Below are the density and Young's modulus of 6 crystals that contain nitrogen. All values come from PET-OMat-S+D3(BJ) calculations run in UPET.

| crystal | density (g/cm³) | Young's modulus (GPa) |
|---|---|---|
| YScN2 (C2) | 5.236 | 321.84 |
| Y2Sc3AlN6 (C2) | 4.925 | 267.51 |
| AlGaInB3P3N3 (P3) | 4.285 | 239.43 |
| Si4GeSnN8 (Pm) | 4.211 | 200.53 |
| Ti2BrN2Cl (Pmm2) | 3.838 | 83.43 |
| Ti3SnN4Cl4 (Cmm2) | 3.696 | 71.00 |

The order by Young's modulus and the order by density agree without exception.